### Maximum shift of a host atom, outward shift of the neighbours and defect formation energy of point defects in crystals that contain antimony

The maximum shift of a host atom, outward shift of the neighbours and defect formation energy of 9 point defects in crystals that contain antimony were calculated with PBEsol in VASP 6.6.1 and are gathered in the table that follows.

\begin{tabular}{lrrrrr}
\hline
crystal & crystal structure & defect & max. shift of a host atom (Å) & mean outward shift of neighbours (Å) & defect formation energy (eV) \\
\hline
AlInSbP & P3m1 & P vacancy, cell of 35 atoms & 0.74 & -0.34 & 2.33 \\
BiSbTe2Se & Cm & Te vacancy (site 4 of 4), cell of 29 atoms & 0.67 & -0.13 & 1.62 \\
GaInSbP & Pmm2 & Ga vacancy, cell of 31 atoms & 0.57 & -0.30 & 2.14 \\
Mg3Sb2 & P-3m1 & Mg vacancy (7-fold site), −1.5\% biaxial strain in the (0001) plane, cell of 44 atoms & 0.35 & -0.15 & 1.54 \\
Ga5Sb2As2P & R3m & As-on-Ga antisite (site 3 of 5), cell of 30 atoms & 0.28 & 0.11 & 1.50 \\
Ti3Sb & Pm-3n & Ti vacancy, cell of 31 atoms & 0.22 & 0.01 & 1.45 \\
Al3GaSbAs3 & R3m & As-on-Al antisite, cell of 32 atoms & 0.18 & 0.11 & 1.85 \\
Ba2SbI & P3m1 & Sb-on-I antisite, cell of 36 atoms & 0.14 & -0.06 & 3.93 \\
Al4GaSb5 & Imm2 & Ga-on-Al antisite (site 1 of 2), cell of 30 atoms & 0.02 & -0.01 & -0.01 \\
\hline
\end{tabular}

Taking only the 3 crystals that contain phosphorus, the outward shift of the neighbours averages -0.18 Å, whereas the others average -0.04 Å. Crystals with a larger maximum shift of a host atom tend to have a smaller outward shift of the neighbours, though the trend is not strict.

Among the crystals that break the pattern are the As-on-Ga antisite in Ga5Sb2As2P and the Sb-on-I antisite in Ba2SbI, where a larger maximum shift of a host atom for the As-on-Ga antisite in Ga5Sb2As2P (0.28 Å against 0.14 Å) goes with a larger outward shift of the neighbours (0.11 Å against -0.06 Å). The As-on-Al antisite in Al3GaSbAs3 and the Ga-on-Al antisite in Al4GaSb5 likewise run against the tendency, since the As-on-Al antisite in Al3GaSbAs3 combines the larger maximum shift of a host atom of the two, 0.18 Å versus 0.02 Å, with an outward shift of the neighbours of 0.11 Å that is larger than the -0.01 Å found for the Ga-on-Al antisite in Al4GaSb5. The defects are neutral, and their energies refer to atoms exchanged with the pure elements.